## Boron-doped crystals: distance to the site's neighbours and change in volume per atom

We calculated the distance to the site's neighbours and change in volume per atom of 15 boron-doped crystals with GFN1-xTB. The calculations were run in tblite. The results are in the table.

```
crystal	crystal structure	defect	mean distance to neighbours (Å)	change in volume (%)
TiN	rock salt	B-doped, cell of 32 atoms	2.1241	1.368
Si4GeSnC4	P3m1	B-doped, cell of 30 atoms	2.0404	1.133
SiGe2Sn	R3m	B-doped, cell of 28 atoms	2.2007	-3.262
Sn	diamond	B-doped, cell of 32 atoms	2.2910	-4.675
Ge	P6_3/mmc	B-doped, cell of 32 atoms	2.2523	-3.211
SiGe2	C2/m	B-doped, cell of 24 atoms	2.2172	-4.107
AlP	zinc blende	B-doped, cell of 54 atoms	2.1835	-1.693
GaAlP2	P-4m2	B-doped, cell of 24 atoms	2.1352	-4.428
Si4PbC5	P3m1	B-doped, cell of 30 atoms	2.0264	1.318
TiC	rock salt	B-doped, cell of 32 atoms	2.1806	0.725
Si2Sn	P-3m1	B-doped, cell of 24 atoms	2.2166	-4.821
Ti2CN	P4/mmm	B-doped, cell of 32 atoms	2.1503	0.712
Si3Ge4Sn	P-43m	B-doped, cell of 32 atoms	2.2034	-2.550
Ti4C3N	R-3m	B-doped, cell of 32 atoms	2.1649	1.050
Ti4CN3	P4/mmm	B-doped, cell of 32 atoms	2.1419	1.149
```

The change in volume per atom is largest for B-doped TiN, at 1.368 %. It is smallest for B-doped Si2Sn, at -4.821 %. Crystals with a larger distance to the site's neighbours mostly have a smaller change in volume per atom. This is a trend, not a strict rule. An exception is B-doped AlP. Its distance to the site's neighbours is larger than that of B-doped GaAlP2, at 2.1835 Å against 2.1352 Å. Its change in volume per atom is larger, though, at -1.693 % against -4.428 %. Of the crystals in the table, 6 contain carbon. On average, their change in volume per atom is 1.014 %. For the remaining ones it is -3.042 %.